For 9 crystals with the zinc-blende structure we list here the effective electron mass, minimum direct gap and effective hole mass, which were obtained from calculations with PBEsol, carried out in FLEUR. The geometries on which these values rest were obtained earlier by relaxation with r2SCAN. The mean atomic mass in the table is not a result of the calculations but follows directly from the chemical formula.

```
crystal	electron mass (mₑ)	mean atomic mass (u)	minimum direct gap (eV)	hole mass (mₑ)
GaAs	0.024	72.3	0.4	0.062
SiSn	0.129	73.4	0.6	0.078
CdTe	0.049	120.0	0.6	0.127
SiGe	0.267	50.4	1.6	0.146
AlAs	0.309	51.0	1.9	0.232
BAs	0.292	42.9	3.2	0.229
BeTe	0.351	68.3	3.6	0.278
SiC	0.288	20.0	4.5	0.492
BN	0.381	12.4	8.8	0.518
```

The minimum direct gap broadly follows the effective hole mass, so that crystals whose effective hole mass is larger tend to have a minimum direct gap that is larger too. A departure from this tendency is seen for AlAs and BAs. Of the two, AlAs has the larger effective hole mass, 0.232 mₑ compared with 0.229 mₑ, whereas its minimum direct gap, 1.9 eV, is smaller than the 3.2 eV of BAs. In the series BAs 3.2 eV, AlAs 1.9 eV, GaAs 0.4 eV, where only one element changes as one moves down a group of the periodic table, the minimum direct gap falls at each step. The largest minimum direct gap in the table belongs to BN and the smallest to GaAs, the two values being 8.8 eV and 0.4 eV.